# Films that contain cadmium: minimum direct gap, electron affinity and ionisation energy

Each row is one of 8 films that contain cadmium. The columns give the minimum direct gap, electron affinity and ionisation energy. These are calculated values, obtained with optB86b-vdW in VASP 6.6.1. Structure relaxation was done with PBEsol prior to the calculations listed here.

\begin{tabular}{lrrrrr}
\hline
crystal & crystal structure & film & minimum direct gap (eV) & electron affinity (eV) & ionisation energy (eV) \\
\hline
MgCd2S3(11-20) & P3m1 & 4.1 Å & 2.46 & 3.84 & 6.309 \\
Cd2SeS(11-20) & P3m1 & 8.4 Å & 1.70 & 4.38 & 6.081 \\
ZnCd4Se2S3(100) & Imm2 & 4.1 Å & 2.08 & 3.94 & 6.017 \\
ZnCdSeS(11-20) & R3m & 12.0 Å & 1.43 & 4.34 & 5.774 \\
HgCdTe2(11-20) & P3m1 & 4.6 Å & 1.84 & 3.60 & 5.438 \\
CdPbSeS(11-20) & R3m & 6.1 Å & 2.10 & 3.28 & 5.311 \\
CdPbTe2(11-20) & R-3m & 8.8 Å & 1.01 & 4.34 & 4.858 \\
CaCd2Sb2(10-11) & P-3m1 & 14.2 Å & 0.59 & 4.06 & 4.488 \\
\hline
\end{tabular}

Among these crystals, the electron affinity of Cd2SeS(11-20) is largest, at 4.38 eV. The electron affinity of CdPbSeS(11-20) is smallest, at 3.28 eV. As a rule of thumb, a larger electron affinity comes with a smaller minimum direct gap in this table. Some crystals do not follow it. One exception is Cd2SeS(11-20). It has a larger electron affinity than CaCd2Sb2(10-11) (4.38 eV against 4.06 eV), but its minimum direct gap is larger (1.70 eV against 0.59 eV).